### Longitudinal speed of sound, mean nearest-neighbour distance and maximum zone-centre phonon frequency without LO shift of crystals of space group Amm2 that contain platinum

Below are 6 crystals of space group Amm2 that contain platinum with their longitudinal speed of sound, mean nearest-neighbour distance and maximum zone-centre phonon frequency without LO shift. All values were calculated with MACE-MPA-0 using MACE.

| crystal | longitudinal speed of sound (km/s) | mean nearest-neighbour distance (Å) | max. phonon at Γ, no LO shift (cm⁻¹) |
|---|---|---|---|
| La2Ag3Pt3 | 3.0 | 2.8868 | 138 |
| Co3Pd2PtSi3 | 5.4 | 2.3410 | 352 |
| PtIr3Si2Ge2 | 4.4 | 2.5069 | 289 |
| Fe3CoNiPt | 5.0 | 2.5481 | 224 |
| Mn2Fe3Ni3Pt4 | 4.7 | 2.6181 | 228 |
| Ni2Pd3PtSi3 | 5.1 | 2.3781 | 378 |

Where the longitudinal speed of sound is higher, the mean nearest-neighbour distance is mostly smaller. For Fe3CoNiPt and PtIr3Si2Ge2 the order is different: Fe3CoNiPt has the higher longitudinal speed of sound (5.0 km/s versus 4.4 km/s), while its mean nearest-neighbour distance (2.5481 Å) is larger than that of PtIr3Si2Ge2 (2.5069 Å). The highest longitudinal speed of sound belongs to Co3Pd2PtSi3 and the lowest longitudinal speed of sound to La2Ag3Pt3.